## Results for tin-doped crystals, change in volume per atom and distance to the site's neighbours

All 9 tin-doped crystals in the table were run with MACE-MPA-0 in MACE, and the columns give change in volume per atom and distance to the site's neighbours.

| crystal | crystal structure | defect | change in volume (%) | mean distance to neighbours (Å) |
|---|---|---|---|---|
| TiNiSi | Pnma | Sn-doped, cell of 24 atoms | 3.23 | 2.65 |
| ZnAl2O4 | spinel | Sn-doped, cell of 28 atoms | 3.05 | 2.09 |
| GaAl3N4 | Pm-3m | Sn-doped, cell of 32 atoms | 2.35 | 2.12 |
| VAlO3 | R3c | Sn-doped, cell of 40 atoms | 1.86 | 2.09 |
| AlGaAsP | I2_12_12_1 | Sn-doped, cell of 32 atoms | 1.55 | 2.62 |
| BaTiO3 | R3m | Sn-doped, −3% biaxial strain in the (0001) plane, cell of 35 atoms | 0.39 | 2.05 |
| In2Ge2O7 | Fd-3m | Sn-doped, cell of 44 atoms | 0.16 | 2.09 |
| AlGaInP3 | P3m1 | Sn-doped, cell of 24 atoms | -0.16 | 2.55 |
| AlBiO3 | R3c | Sn-doped, cell of 40 atoms | -0.35 | 2.43 |

Comparing change in volume per atom with distance to the site's neighbours across the table, I don't see a clear pattern.